**Table of maximum atomic spin moment, layer spacing and mean nearest-neighbour distance: sheets that contain nickel**

This table holds maximum atomic spin moment, layer spacing and mean nearest-neighbour distance of 9 sheets that contain nickel, all worked out by calculation in VASP with PBE+D3(BJ).

| crystal | form | max. spin moment of an atom (μB) | layer spacing (Å) | mean nearest-neighbour distance (Å) |
|---|---|---|---|---|
| TiNiCl6 | 2 layers | 1.4 | 5.79 | 2.3544 |
| NiBrCl | turned 180°, Cl over Ni | 1.4 | 5.92 | 2.4438 |
| NiBr2 | parallel, Br over Ni | 1.4 | 6.08 | 2.5301 |
| NiICl | parallel, Cl over I | 1.3 | 6.59 | 2.5309 |
| NiI2 | 3 layers | 1.2 | 6.47 | 2.7125 |
| NiPS3 | 2 layers | 1.2 | 6.20 | 2.1215 |
| Ni3CuI8 | 2 layers | 1.2 | 6.44 | 2.6996 |
| Ni2PBr2Cl | 2 layers | 0.8 | 7.49 | 2.3428 |
| CaNiPI | 2 layers | 0.3 | 7.38 | 2.6231 |

As a rule, though with exceptions, a crystal with a larger layer spacing here has a smaller maximum atomic spin moment. NiICl goes against this. Its layer spacing is larger than that of NiPS3 (6.59 Å against 6.20 Å), yet its maximum atomic spin moment is larger (1.3 μB against 1.2 μB).